### Results for crystals of space group R3m that contain arsenic: band gaps

This entry records band gaps of 18 crystals of space group R3m that contain arsenic. The values were calculated with r2SCAN, using VASP 6.6.1. Before these calculations, the structures had been relaxed with PBEsol. The mean atomic mass was not calculated but followed from the formula.

```
crystal      band gap (eV)  mean atomic mass (u)
Al2AsP                1.71                 39.96
Al3In2AsP4            1.69                 50.94
Al4AsP3               1.64                 34.47
Ga4AsP3               1.62                 55.84
AlGa4As4P             1.31                 63.65
Al5SbAs4              0.88                 55.64
In4AsP3               0.74                 78.39
Al2In5As5P2           0.73                 76.04
Ga2In2As3P            0.41                 78.10
GaB3SbAs3             0.27                 56.08
In2SbAs               0.00                106.58
MgSnAs2               0.00                 73.21
Cd4Ge4As7P            0.00                 80.97
Ga4Sb3As              0.00                 89.89
Ga2In2SbAs3           0.00                 89.45
In4Sb2AsP             0.00                101.09
Ga5Sb3AsP             0.00                 81.98
Ga4Sb2AsP             0.00                 78.54
```

Going down the group in Al4AsP3 1.64 eV, Ga4AsP3 1.62 eV, In4AsP3 0.74 eV, the band gap decreased at every step. A tendency showed between band gap and mean atomic mass: as one rose, the other mostly fell. The comparison of In4AsP3 with GaB3SbAs3 ran the other way. With 0.74 eV against 0.27 eV, In4AsP3 had the larger band gap, yet its mean atomic mass of 78.39 u was higher than the 56.08 u of GaB3SbAs3. A further case was recorded for Ga2In2As3P and MgSnAs2. Of the two, Ga2In2As3P had the larger band gap, at 0.41 eV against 0.00 eV. Its mean atomic mass, however, was higher: 78.10 u for Ga2In2As3P against 73.21 u for MgSnAs2.